**Maximum atomic spin moment and density of states near the Fermi level of point defects in crystals that contain vanadium**

For 9 point defects in crystals that contain vanadium, the table gives the maximum atomic spin moment and density of states near the Fermi level as calculated with r2SCAN. The calculations were run in VASP 6.6.1. The structures used here come from an earlier relaxation with PBEsol, not with the method used for these values.

| crystal | crystal structure | defect | max. spin moment of an atom (μB) | DOS within 0.4 eV of the Fermi level (states/eV per atom) |
|---|---|---|---|---|
| TiVO4 | Cmmm | H interstitial, cell of 25 atoms | 1.19 | 0.286 |
| VCo4Ni3Si4 | Pm | 25% Cu | 1.06 | 0.536 |
| NbV3O8 | Pmm2 | 12.5% N | 0.89 | 0.281 |
| Ti3VSi4 | Pmmm | 16.7% Mn | 2.90 | 0.597 |
| VAl3 | I4/mmm | 20% Cr | 2.01 | 0.295 |
| Mg2VO4 | spinel | Ag-doped, cell of 28 atoms | 0.92 | 0.252 |
| VPt3 | Cu3Au type | Ti-doped, cell of 32 atoms | 1.72 | 0.805 |
| HfTiV2O8 | Cmm2 | V vacancy (site 2 of 2), cell of 23 atoms | 0.34 | 0.082 |
| V2CO2 | – | Fe-doped, sheet, cell of 20 atoms | 3.18 | 0.480 |

As a rule, a higher density of states near the Fermi level goes with a larger maximum atomic spin moment in this table, with some exceptions. Ti-doped VPt3 and Fe-doped V2CO2 go against this. The density of states near the Fermi level of Ti-doped VPt3 is higher (0.805 states/eV per atom against 0.480 states/eV per atom), but its maximum atomic spin moment is smaller than that of Fe-doped V2CO2 (1.72 μB against 3.18 μB).

On average, the density of states near the Fermi level is 0.276 states/eV per atom for the 5 crystals that contain oxygen and 0.558 states/eV per atom for the remaining ones. The density of states near the Fermi level ranges from 0.082 states/eV per atom for the V vacancy in HfTiV2O8 to 0.805 states/eV per atom for Ti-doped VPt3.